# Calculated ionisation energy, band gap and electron affinity of films that contain strontium

Below are 10 films that contain strontium. For each, the ionisation energy, band gap and electron affinity were calculated. The calculations used PBEsol in Quantum ESPRESSO 7.5. All structures had first been relaxed with PBE.

| crystal | crystal structure | film | ionisation energy (eV) | band gap (eV) | electron affinity (eV) |
|---|---|---|---|---|---|
| BaSrO2(11-20) | R-3m | 9.6 Å | 2.85 | 1.514 | 1.335 |
| BaSrF4(11-20) | R-3m | 8.6 Å | 6.49 | 5.546 | 0.944 |
| BaSrH4(101) | P4/mmm | 10.6 Å | 4.06 | 1.284 | 2.774 |
| SrCaTeS(11-20) | R3m | 11.0 Å | 4.24 | 1.587 | 2.655 |
| SrSnSe2(11-20) | R-3m | 8.8 Å | 4.14 | 1.531 | 2.613 |
| SrF2(111) | fluorite | 13.5 Å | 7.70 | 6.303 | 1.400 |
| Sr3Cd3Ge3Te8Se4(100) | – | 13 Å, Se at the surface | 5.42 | 0.689 | 4.734 |
| SrZrO3(100) | Pnma | 11.8 Å | 5.83 | 3.576 | 2.259 |
| Sr2ZrHfO6(001) | P2_1/c | 5.9 Å | 5.04 | 3.203 | 1.835 |
| Sr2SO(11-20) | R-3m | 5.9 Å | 3.88 | 1.479 | 2.404 |

In most pairs of crystals, the one with the larger electron affinity has the smaller band gap. SrZrO3(100) is an exception. Its electron affinity is larger than that of BaSrO2(11-20), 2.259 eV against 1.335 eV. Yet its band gap is larger, 3.576 eV against 1.514 eV. SrF2(111) has the largest band gap in the table, at 6.303 eV. Sr3Cd3Ge3Te8Se4(100) has the smallest, at 0.689 eV.